With PBE in VASP 6.6.1, we calculate the mean nearest-neighbour distance, ionisation energy, electron affinity and minimum direct gap of 15 films that contain selenium and list them below.

| crystal | crystal structure | film | mean nearest-neighbour distance (Å) | ionisation energy (eV) | electron affinity (eV) | minimum direct gap (eV) |
|---|---|---|---|---|---|---|
| NaSbSeS(11-20) | R3m | 4.1 Å | 2.5551 | 4.7 | 2.86 | 2.049 |
| Mg3Te2Se(10-10) | P6_3mc | 3.9 Å | 2.6298 | 5.7 | 3.05 | 2.639 |
| Zn3Be3Se2S4(010) | Cm | 11.2 Å | 2.1589 | 6.1 | 3.26 | 2.934 |
| ZnBeSe2(11-20) | P3m1 | 7.7 Å | 2.2562 | 5.9 | 3.27 | 2.656 |
| TlBiSe2(11-20) | R-3m | 4.3 Å | 2.8204 | 4.9 | 3.29 | 1.688 |
| Pb2TeSe(11-20) | R-3m | 4.5 Å | 2.9117 | 4.8 | 3.47 | 1.388 |
| Sb4Te5Se(010) | C2/m | 4.2 Å | 2.7454 | 5.0 | 3.56 | 1.425 |
| ZnSe(11-20) | wurtzite | 10.1 Å | 2.4387 | 5.8 | 3.90 | 1.903 |
| Zn4CdSe4S(100) | Imm2 | 6.1 Å | 2.4101 | 5.8 | 3.91 | 1.845 |
| GeSnTeSe(11-20) | R3m | 8.5 Å | 2.7163 | 4.8 | 4.02 | 0.854 |
| CdHgTeSe(11-20) | – | 9 Å, Te at the surface | 2.7033 | 5.4 | 4.20 | 1.163 |
| Cd3TeSeS(010) | Imm2 | 8.9 Å | 2.6201 | 5.4 | 4.28 | 1.153 |
| Ag2Se(001) | P2_12_12_1 | 7.7 Å | 2.5641 | 5.1 | 4.58 | 0.576 |
| MgHg2SeS2(11-20) | P3m1 | 8.5 Å | 2.4913 | 5.9 | 4.61 | 1.242 |
| InCuSeS(11-20) | P3m1 | 6.0 Å | 2.3839 | 5.0 | 4.63 | 0.438 |

The mean nearest-neighbour distance is largest for Pb2TeSe(11-20) and smallest for Zn3Be3Se2S4(010): 2.9117 Å against 2.1589 Å. Where the mean nearest-neighbour distance is larger, the ionisation energy tends to be lower. The tendency fails for Mg3Te2Se(10-10) against InCuSeS(11-20): the mean nearest-neighbour distance of Mg3Te2Se(10-10) is larger (2.6298 Å versus 2.3839 Å), and still its ionisation energy is higher (5.7 eV versus 5.0 eV).